Calculated maximum atomic spin moment and gap between filled and empty levels for point defects in crystals that contain cadmium

For 11 point defects in crystals that contain cadmium, the table reports the maximum atomic spin moment and gap between filled and empty levels, computed at the HSEsol level in VASP. The geometries used here were obtained from an earlier relaxation with PBEsol.

```
crystal	crystal structure	defect	max. spin moment of an atom (μB)	gap between filled and empty levels (eV)
MgZnCdO3	Cm	N-doped, cell of 24 atoms	0.512	1.551
CdZnS2	P3m1	11.1% Sb	0.021	0.000
CdHgSeS	P3m1	Sb-doped, cell of 36 atoms	0.185	0.186
MgCdTe2	P3m1	Sb-doped, cell of 36 atoms	0.036	0.000
ZnCdSeS	P3m1	Cd-on-S antisite, cell of 36 atoms	0.193	0.000
CdCl2	–	Cd vacancy, sheet, cell of 35 atoms	0.190	0.202
Cd2PI	P3m1	Cd vacancy (4-fold site), cell of 35 atoms	0.229	0.000
CsCdF3	cubic perovskite	8.33% O	0.767	2.324
ZnCdTe2	P3m1	Bi-doped, cell of 36 atoms	0.041	0.000
CdTe	wurtzite	Cd vacancy, cell of 35 atoms	0.162	0.000
Zn3CdO4	Amm2	16.7% Cu	0.778	1.639
```

A larger maximum atomic spin moment goes, for most of the crystals, with a larger gap between filled and empty levels. The tendency does not hold for the Cd vacancy in Cd2PI and Sb-doped CdHgSeS. Although the maximum atomic spin moment of the Cd vacancy in Cd2PI is larger (0.229 μB compared with 0.185 μB), its gap between filled and empty levels, 0.000 eV, is smaller than that of Sb-doped CdHgSeS, 0.186 eV. For the 3 crystals that contain tellurium, the maximum atomic spin moment averages 0.080 μB. The other crystals average 0.359 μB. The maximum atomic spin moment ranges from 0.021 μB for CdZnS2 with 11.1% Sb to 0.778 μB for Zn3CdO4 with 16.7% Cu.